Bulk modulus, maximum zone-centre phonon frequency without LO shift, mean nearest-neighbour distance and minimum optical phonon frequency of crystals that contain nickel

The table below lists the bulk modulus, maximum zone-centre phonon frequency without LO shift, mean nearest-neighbour distance and minimum optical phonon frequency of 7 crystals that contain nickel, calculated with EAM in LAMMPS 22 Jul 2025.

```
crystal   structure  bulk modulus (GPa)  max. phonon at Γ, no LO shift (cm⁻¹)  mean nearest-neighbour distance (Å)  min. optical phonon at Γ (cm⁻¹)
CoNi2Pd        Pmm2                 154                                   278                                 2.54                           105.33
NiPd       I4_1/amd                 157                                   243                                 2.64                           151.23
Fe2CoNi5       Pmmm                 160                                   311                                 2.50                           149.66
CoNi2Cu        P4mm                 164                                   312                                 2.49                           144.65
Co2Ni2Cu       Immm                 167                                   300                                 2.49                           103.35
Fe2Ni5Pt       Pmmm                 175                                   304                                 2.49                           111.58
FeNi2Pt        Pmmm                 188                                   295                                 2.47                            71.43
```

On the whole, crystals with a higher bulk modulus tend to have a smaller mean nearest-neighbour distance, although the trend is not without exceptions. Looking closely, NiPd and CoNi2Pd do not fit the pattern. The bulk modulus is 157 GPa for NiPd and 154 GPa for CoNi2Pd, while the mean nearest-neighbour distance is 2.64 Å for NiPd and 2.54 Å for CoNi2Pd, so the mean nearest-neighbour distance of NiPd is larger. In the table, FeNi2Pt has the highest bulk modulus and CoNi2Pd the lowest, with values of 188 GPa and 154 GPa respectively.